For 8 crystals that contain phosphorus, the effective hole mass and band gap were calculated with r2SCAN, using GPAW 26.7.0, and are collected in the table below. The geometry of each crystal was taken from a previous relaxation with PBE. Unlike the other columns, the mean atomic mass comes from the formula alone and was not calculated.

| crystal | hole mass (mₑ) | band gap (eV) | mean atomic mass (u) |
|---|---|---|---|
| AlGa2In3As4P2 (C222) | 0.124 | 0.730 | 72.7 |
| AlGa2As2P (I-4m2) | 0.193 | 1.616 | 57.9 |
| Al3Ga3As2P4 (Pmm2) | 0.257 | 1.704 | 47.0 |
| Al2GaInP4 (P-4m2) | 0.287 | 1.934 | 45.3 |
| B3SbAsP (P3m1) | 0.252 | 0.661 | 43.3 |
| Al4AsP3 (P-43m) | 0.331 | 1.640 | 34.5 |
| Li4CdP2 (R-3m) | 0.648 | 0.918 | 28.9 |
| AlGa2B3P3N3 (P31m) | 0.388 | 1.026 | 27.8 |

- With 0.648 mₑ, the effective hole mass of Li4CdP2 is the largest in the table. The effective hole mass of AlGa2In3As4P2, 0.124 mₑ, is the smallest.
- As a tendency, a higher mean atomic mass goes with a smaller effective hole mass. A few crystals may depart from it.
- An exception can be seen in Al3Ga3As2P4 and B3SbAsP. With a mean atomic mass of 47.0 u against 43.3 u, Al3Ga3As2P4 has the higher mean atomic mass, and still its effective hole mass is larger: 0.257 mₑ against 0.252 mₑ for B3SbAsP.
- If we take only the 5 crystals that contain arsenic, the mean effective hole mass is 0.231 mₑ. The crystals outside this group give a mean of 0.441 mₑ.